Young's modulus, formation energy and longitudinal speed of sound for crystals of space group Cc: calculated values

Below, the Young's modulus, formation energy and longitudinal speed of sound are listed for 18 crystals of space group Cc. These values were obtained from calculations with MACE-MPA-0 in MACE.

```
crystal,Young's modulus (GPa),formation energy (eV/atom),longitudinal speed of sound (km/s)
ThPbI2Br4,14,-1.4731,1.922
Na4PbO3,32,-1.3772,3.284
GaCuHg2Se3S,47,-0.3394,3.310
SnSiO4,38,-2.2051,3.725
BaGa2O4,86,-2.3733,4.866
Na4GeO3,54,-1.5356,4.946
SrGa2O4,91,-2.3809,4.971
Hf2SiN4,199,-1.3744,5.316
SiGeCSO,78,-0.5528,5.334
TaSbO5,197,-2.2276,5.576
SiSnN2O,109,-0.9954,5.599
Al2Ga2CO4,125,-1.9240,6.543
Si3Sn3N8,154,-0.4123,6.730
ZrSiN2O,105,-1.7749,7.059
Sc4Ga2Ge3O15,154,-2.6450,7.071
ZrTiN2O,195,-2.0169,7.271
ScBSO2,119,-2.4348,7.485
ScAl2N3,203,-1.5059,8.784
```

A tendency can be seen for the longitudinal speed of sound to be higher where the Young's modulus is higher. Against this tendency, Hf2SiN4 has a higher Young's modulus than ZrSiN2O (199 GPa against 105 GPa) and still a lower longitudinal speed of sound (5.316 km/s against 7.059 km/s). A mean longitudinal speed of sound of 7.780 km/s is found for the 3 crystals that contain scandium, compared with 5.097 km/s for the rest.